# Results for films that contain germanium: work function and mean nearest-neighbour distance

The table lists the work function and mean nearest-neighbour distance of 12 films that contain germanium, calculated with PBEsol in Quantum ESPRESSO.

| crystal | crystal structure | film | work function (eV) | mean nearest-neighbour distance (Å) |
|---|---|---|---|---|
| VGeO4(100) | Cmmm | 12.7 Å | 6.248 | 1.8278 |
| Pt2SiGe(100) | Pmn2_1 | 3.6 Å | 4.884 | 2.4304 |
| CoNiSiGe(010) | Pmn2_1 | 5.3 Å | 4.807 | 2.3165 |
| PtIrSiGe(100) | Pmn2_1 | 3.6 Å | 4.757 | 2.3729 |
| PdGe(001) | Pnma | 9.3 Å | 4.633 | 2.4867 |
| NiPdGe2(100) | Pmn2_1 | 7.0 Å | 4.553 | 2.3618 |
| WMoSi2Ge2(100) | C2/m | 16.0 Å | 4.500 | 2.6007 |
| AlRu2Ge2(001) | – | 7 Å, Ge at the surface | 4.489 | 2.5684 |
| ZrTiSi2Ge2(110) | F222 | 4.3 Å | 4.313 | 2.5431 |
| Si13Ge2(001) | – | 10 Å, Ge at the surface | 4.147 | 2.4541 |
| LaPd2Ge2(100) | I4/mmm | 8.7 Å | 4.023 | 2.5987 |
| SrZnCuGe2(100) | I-4m2 | 6.3 Å | 3.837 | 2.5996 |

The largest work function in the table belongs to VGeO4(100) (6.248 eV), the smallest to SrZnCuGe2(100) (3.837 eV). The work function generally runs against the mean nearest-neighbour distance: a larger mean nearest-neighbour distance mostly comes with a smaller work function. WMoSi2Ge2(100) has a larger mean nearest-neighbour distance than Si13Ge2(001) (2.6007 Å against 2.4541 Å), yet its work function is larger: 4.500 eV against 4.147 eV.